Results for point defects in crystals that contain niobium: outward shift of the neighbours, density of states near the Fermi level and maximum shift of a host atom

Below are calculated values of the outward shift of the neighbours, density of states near the Fermi level and maximum shift of a host atom for 7 point defects in crystals that contain niobium. The method is r2SCAN, and the program is the unnamed code.

```
crystal     crystal structure                                               defect  mean outward shift of neighbours (Å)  DOS within 0.4 eV of the Fermi level (states/eV per atom)  max. shift of a host atom (Å)
Nb4C3                    R-3m            C vacancy (site 2 of 2), cell of 27 atoms                                  0.04                                                      0.433                            0.1
NbO                     Pm-3m                         Nb vacancy, cell of 23 atoms                                  0.03                                                      0.336                            0.1
Hf2Ta2NbC5                R3m    Hf-on-Ta antisite (site 1 of 2), cell of 30 atoms                                  0.03                                                      0.251                            0.0
Ta2Nb3N5                P-6m2                  Nb-on-Ta antisite, cell of 40 atoms                                  0.01                                                      0.076                            0.0
ZrHf3Nb4N8              P-6m2  N vacancy (next to 3 Hf and 3 Nb), cell of 31 atoms                                  0.00                                                      0.369                            0.0
Ta7Nb9                  Pm-3m           Ta vacancy (site 3 of 3), cell of 31 atoms                                 −0.17                                                      1.154                            0.2
TiNb                     Cmmm                         Nb vacancy, cell of 31 atoms                                 −0.20                                                      1.502                            0.2
```

Of all crystals in the table, the Nb vacancy in TiNb has the highest density of states near the Fermi level, at 1.502 states/eV per atom. The lowest density of states near the Fermi level belongs to the Nb-on-Ta antisite in Ta2Nb3N5, at 0.076 states/eV per atom. The table shows a link between the two properties. A higher density of states near the Fermi level mostly comes with a larger maximum shift of a host atom. Compare the N vacancy in ZrHf3Nb4N8 with the Nb vacancy in NbO. The density of states near the Fermi level is higher for the N vacancy in ZrHf3Nb4N8 (0.369 states/eV per atom) than for the Nb vacancy in NbO (0.336 states/eV per atom). Still, the maximum shift of a host atom of the N vacancy in ZrHf3Nb4N8 is smaller, at 0.0 Å against 0.1 Å.